The table lists elastic constant C33, formation energy, bulk modulus and longitudinal speed of sound for 17 crystals that contain nickel, calculated with MACE-MPA-0 in MACE 0.3.16.

| crystal | structure | C33 (GPa) | formation energy (eV/atom) | bulk modulus (GPa) | longitudinal speed of sound (km/s) |
|---|---|---|---|---|---|
| NiCu2Pt | I4/mmm | 203 | -0.0703 | 168 | 4.448 |
| Al2NiAg | R-3m | 215 | -0.2076 | 101 | 4.880 |
| La2GaNi8Cu | P-6m2 | 233 | -0.3442 | 126 | 4.906 |
| FeNi2Pt | P3m1 | 325 | 0.0034 | 195 | 4.935 |
| AlCoNi | half-Heusler | 149 | 0.0464 | 128 | 5.141 |
| Mn2Ni3Pd3 | P-4m2 | 225 | -0.1403 | 157 | 5.161 |
| Nb2NiRuSi2 | R-3m | 204 | -0.1373 | 131 | 5.164 |
| MnFeNiPt | P4/mmm | 313 | -0.1590 | 188 | 5.196 |
| NiCu2Ru | I4/mmm | 226 | 0.2648 | 185 | 5.277 |
| NiCu3Ru2 | P-3m1 | 285 | 0.1643 | 188 | 5.327 |
| AlNiCu2 | P3m1 | 264 | -0.1088 | 135 | 5.351 |
| Ni2Ru5Si2Ge2 | P3m1 | 313 | -0.2349 | 221 | 5.412 |
| Ni4Re | I4/m | 381 | -0.0347 | 256 | 5.928 |
| FeCo2Ni4Pd | P-4m2 | 278 | 0.0039 | 195 | 5.938 |
| Fe4Ni | I4/m | 231 | 0.0302 | 183 | 5.980 |
| Al3NiIrRu | P4mm | 334 | -0.7832 | 198 | 6.117 |
| Co2NiRu | R3m | 404 | 0.1407 | 224 | 6.285 |

There is a tendency for the elastic constant C33 to be higher in crystals whose bulk modulus is higher. An exception appears with NiCu2Pt (bulk modulus 168 GPa, elastic constant C33 203 GPa) and La2GaNi8Cu (bulk modulus 126 GPa, elastic constant C33 233 GPa): the crystal with the higher bulk modulus, NiCu2Pt, has the lower elastic constant C33. Averaged over the 4 crystals that contain aluminium, the bulk modulus is 140 GPa, against 186 GPa for the rest. No crystal here exceeds the bulk modulus of Ni4Re, which is 256 GPa, and none falls below that of Al2NiAg, which is 101 GPa.